Calculated defect formation energy and maximum gap near the Fermi level for hydrogen interstitials

Here we turn to 10 hydrogen interstitials. Their defect formation energy and maximum gap near the Fermi level, as calculated with PBE in CP2K, are listed in the table that follows.

```
crystal     crystal structure                            defect  defect formation energy (eV)  max. gap near the Fermi level (eV)
Ag4Br3Cl                Pm-3m  H interstitial, cell of 33 atoms                         1.491                                 1.1
VF2                  P4_2/mnm  H interstitial, cell of 25 atoms                         1.194                                 0.6
Al3InN4                    Cm  H interstitial, cell of 33 atoms                         2.196                                 2.0
Al2O3                    C2/m  H interstitial, cell of 61 atoms                         3.091                                 2.4
ZrSO                   P4/nmm  H interstitial, cell of 49 atoms                         2.125                                 0.8
SiGeO4                     Pc  H interstitial, cell of 25 atoms                         1.664                                 3.4
Cs2InAgBr6              Fm-3m  H interstitial, cell of 31 atoms                         0.907                                 0.6
Ga2O3                    R-3c  H interstitial, cell of 41 atoms                         1.970                                 2.2
MgZnO2                   P3m1  H interstitial, cell of 37 atoms                         1.571                                 1.5
CdAl2O4                spinel  H interstitial, cell of 29 atoms                         2.626                                 2.5
```

In the table, the H interstitial in Al2O3 has the highest defect formation energy and the H interstitial in Cs2InAgBr6 the lowest, with values of 3.091 eV and 0.907 eV respectively. In most cases, a crystal with a larger maximum gap near the Fermi level also has a higher defect formation energy, though this should be read as a tendency rather than a strict rule. The tendency does not hold for the H interstitial in SiGeO4 and the H interstitial in Al3InN4. With a larger maximum gap near the Fermi level (3.4 eV against 2.0 eV), the H interstitial in SiGeO4 still has a lower defect formation energy (1.664 eV against 2.196 eV). For the 3 crystals that contain aluminium, the mean defect formation energy is 2.638 eV, and for all the others it is 1.560 eV. We treat the defects as neutral, with energies that refer to exchanging atoms with the pure elements.